Below are 11 indium-doped crystals with their distance to the site's neighbours, change in volume per atom and density of states near the Fermi level. The values come from PBEsol calculations run in the unnamed code.

```
crystal,crystal structure,defect,mean distance to neighbours (Å),change in volume (%),DOS within 0.4 eV of the Fermi level (states/eV per atom)
CsEuSi4,Pmmm,"In-doped, cell of 24 atoms",2.62,1.998,1.400
TiAl5Ru6,Cmmm,"In-doped, cell of 36 atoms",2.66,1.345,0.756
HfNi2Si2,I4/mmm,"In-doped, cell of 25 atoms",2.45,3.253,0.579
TaW2C,R-3m,"In-doped, cell of 28 atoms",2.97,0.105,0.508
Al3Ru2,I4/mmm,"In-doped, cell of 45 atoms",2.82,1.153,0.336
AgAu3,I4/mmm,"In-doped, cell of 32 atoms",2.90,0.618,0.289
Al3Cu2,P-3m1,"In-doped, cell of 30 atoms",2.60,1.855,0.270
LaScPd6,P4/mmm,"In-doped, cell of 32 atoms",2.86,0.974,0.243
AlCu,C2/m,"In-doped, cell of 30 atoms",2.76,1.839,0.196
TaNbAl6,C2/m,"In-doped, cell of 48 atoms",2.86,0.924,0.176
SiGe2Sn,R3m,"In-doped, cell of 32 atoms",2.58,1.531,0.121
```

In most pairs of crystals, the one with the larger change in volume per atom has the smaller distance to the site's neighbours. Not every crystal fits. In-doped CsEuSi4 has the larger change in volume per atom (1.998 %, against 1.531 % for In-doped SiGe2Sn) but the larger distance to the site's neighbours (2.62 Å, against 2.58 Å).

Among these crystals, In-doped TaW2C has the largest distance to the site's neighbours (2.97 Å) and In-doped HfNi2Si2 the smallest distance to the site's neighbours (2.45 Å). Splitting the table helps here. The 3 crystals that contain silicon have a mean distance to the site's neighbours of 2.55 Å, the others one of 2.80 Å.